### Mean nearest-neighbour distance and surface energy of films with (110) faces

The table below lists the mean nearest-neighbour distance and surface energy of 7 films with (110) faces, all calculated with PET-OMAD-S+D3(BJ) in UPET 0.3.1.

```
crystal,crystal structure,film,mean nearest-neighbour distance (Å),surface energy (J/m²)
Al2Fe(110),I4/mmm,10.5 Å,2.42,2.58
CuInS2(110),I-42d,3.9 Å,2.28,0.68
AlN(110),zinc blende,9.3 Å,1.84,2.85
AgCl(110),rock salt,21.2 Å,2.66,0.69
YSc2N3(110),I4/mmm,9.3 Å,2.20,1.71
ZnCN2(110),I-42d,15.5 Å,1.40,0.50
NbAs2(110),C2/m,9.3 Å,2.57,2.08
```

The mean nearest-neighbour distance spans a range from 1.40 Å for ZnCN2(110) up to 2.66 Å for AgCl(110). If one sorts the table by surface energy, the mean nearest-neighbour distance shows no clear pattern along the list.